### Band gap, effective electron mass and volume per atom of crystals that contain molybdenum from calculation

The table below collects the calculated band gap, effective electron mass and volume per atom of 13 crystals that contain molybdenum, obtained with GFN1-xTB in tblite. The mean atomic mass is given by the chemical formula alone and was not calculated.

```
crystal     structure  mean atomic mass (u)  band gap (eV)  electron mass (mₑ)  volume per atom (Å³)
WMoS4            C2/m                  68.0           1.48                0.78                 17.32
W3MoS8           Imm2                  75.3           1.42                0.83                 17.16
W2Mo2Se3S5         Cm                  79.7           1.37                0.87                 17.98
W2Mo2Se5S3         Pm                  87.6           1.28                0.85                 18.49
W3MoSe2S6        Imm2                  83.1           1.15                0.79                 17.57
WMo3Se8          Imm2                  92.0           1.11                1.07                 19.73
W2MoSe2S4        P3m1                  83.3           1.08                0.83                 17.74
WMoSe4          P-3m1                  99.3           0.97                1.11                 19.33
W3MoSe4S4        P3m1                  91.0           0.97                1.01                 17.97
W3MoS8          P-6m2                  75.3           0.81                0.89                 17.14
W3MoSe2S6        P3m1                  83.1           0.70                0.87                 17.52
WMo3TeS7         P3m1                  68.6           0.67                0.85                 17.68
WMoSe6           P4cc                  94.2           0.36                1.24                 26.30
```

With 1.24 mₑ, WMoSe6 has the largest effective electron mass in the table, and WMoS4 has the smallest, at 0.78 mₑ. As a rule, the effective electron mass tends to be larger where the mean atomic mass is higher. An exception appears with W2MoSe2S4 and W3MoS8 (P-6m2). Although W2MoSe2S4 has the higher mean atomic mass (83.3 u against 75.3 u), its effective electron mass of 0.83 mₑ is smaller than the 0.89 mₑ of W3MoS8 (P-6m2). A further exception is found for W3MoSe2S6 (Imm2) and WMo3TeS7. W3MoSe2S6 (Imm2) has the higher mean atomic mass (83.1 u against 68.6 u), yet its effective electron mass of 0.79 mₑ is smaller than the 0.85 mₑ of WMo3TeS7. For the 10 crystals that contain sulfur, the effective electron mass averages 0.86 mₑ, whereas the other crystals average 1.14 mₑ.